The table lists the Poisson's ratio, elastic constant C33, mean nearest-neighbour distance and elastic constant C13 of 6 crystals of space group P-3m1 that contain sulfur, as calculated with vdW-DF-C09 in SIESTA.

| crystal | Poisson's ratio | C33 (GPa) | mean nearest-neighbour distance (Å) | C13 (GPa) |
|---|---|---|---|---|
| HfSeS | 0.210 | 51 | 2.61 | 12.31 |
| Sc2Zn2S5 | 0.256 | 84 | 2.49 | 26.79 |
| PtSeS | 0.232 | 39 | 2.48 | 41.41 |
| NbSn3S8 | 0.268 | 39 | 2.54 | 22.12 |
| CdAg2S2 | 0.440 | 111 | 2.65 | 75.32 |
| Ag2PbS2 | 0.370 | 94 | 2.69 | 58.34 |

The mean nearest-neighbour distance is mostly larger where the elastic constant C33 is higher. An exception is formed by Sc2Zn2S5 and HfSeS: the elastic constant C33 of Sc2Zn2S5 (84 GPa) is higher than that of HfSeS (51 GPa), yet its mean nearest-neighbour distance (2.49 Å) is smaller than that of HfSeS (2.61 Å). Of all entries, the mean nearest-neighbour distance is largest for Ag2PbS2 (2.69 Å) and smallest for PtSeS (2.48 Å).